Below are calculated values of the Fermi velocity, density and mean nearest-neighbour distance for 11 crystals with the rock-salt structure. The method throughout was r2SCAN, run in VASP.

```
crystal  mean Fermi velocity (×10⁵ m/s)  density (g/cm³)  mean nearest-neighbour distance (Å)
CoSi                                4.9            5.827                                2.315
SnC                                 6.5            8.079                                2.377
NbP                                 7.3            6.339                                2.532
GaP                                 8.1            4.993                                2.558
TiAs                                4.5            5.883                                2.588
HfP                                 9.1            9.802                                2.608
TbSe                                0.7            8.251                                2.882
TmAs                                1.2            8.374                                2.892
HoAs                                1.6            8.203                                2.896
HoSb                                1.2            7.991                                3.100
HoBi                                1.1            9.807                                3.163
```

Taken across the table, the crystals with the higher Fermi velocity mostly show the smaller mean nearest-neighbour distance. It does not hold for HfP against CoSi: Fermi velocity 9.1 ×10⁵ m/s against 4.9 ×10⁵ m/s, but mean nearest-neighbour distance 2.608 Å against 2.315 Å, so the mean nearest-neighbour distance of HfP is larger. Likewise for HoSb and TbSe, where HoSb has the higher Fermi velocity of the two at 1.2 ×10⁵ m/s (against 0.7 ×10⁵ m/s for TbSe) but a mean nearest-neighbour distance of 3.100 Å, which is larger than the 2.882 Å found for TbSe.